The table lists the maximum gap near the Fermi level, distance to the site's neighbours and change in volume per atom of 13 point defects in crystals that contain zirconium, calculated with r2SCAN in the unnamed plane-wave code.

| crystal | crystal structure | defect | max. gap near the Fermi level (eV) | mean distance to neighbours (Å) | change in volume (%) |
|---|---|---|---|---|---|
| Zr3TiO8 | P-43m | 3.12% N | 3.1 | 1.881 | 0.3 |
| ZrSiC2 | P3m1 | N-doped, cell of 48 atoms | 1.0 | 2.008 | −0.4 |
| Mg2ZrO4 | I-42d | 3.12% N | 2.1 | 2.065 | 0.6 |
| ZrO2 | P2_1/c | Mo-doped, cell of 24 atoms | 1.7 | 2.114 | −1.2 |
| Zr3GeO8 | Cmmm | In-doped, cell of 48 atoms | 2.9 | 2.164 | 0.3 |
| ZrSO | P4/nmm | Sc-doped, cell of 24 atoms | 1.4 | 2.167 | 0.0 |
| ZrSe2 | P2_1/c | N-doped, cell of 24 atoms | 1.0 | 2.291 | −1.8 |
| ZrTi2Pb3O9 | Pmm2 | F-doped, cell of 30 atoms | 2.1 | 2.292 | −2.3 |
| Ba2ZrO4 | I4/mmm | S-doped, cell of 35 atoms | 3.3 | 2.474 | 4.1 |
| BaZrO3 | cubic perovskite | 16.7% P | 1.3 | 2.606 | 11.9 |
| ZrPdSn | half-Heusler | P-doped, cell of 24 atoms | 0.6 | 2.651 | −1.8 |
| Zr3Ni3Sb4 | I-43d | Cu-doped, cell of 40 atoms | 0.5 | 2.704 | 0.4 |
| Ba4Zr3O10 | I4/mmm | Na-doped, cell of 34 atoms | 3.7 | 2.917 | −0.7 |

Sorting the crystals by change in volume per atom leaves the maximum gap near the Fermi level without any clear order, so the two appear unrelated in this set. With 3.7 eV, the maximum gap near the Fermi level of Na-doped Ba4Zr3O10 is the largest in the table. The maximum gap near the Fermi level of Cu-doped Zr3Ni3Sb4, 0.5 eV, is the smallest.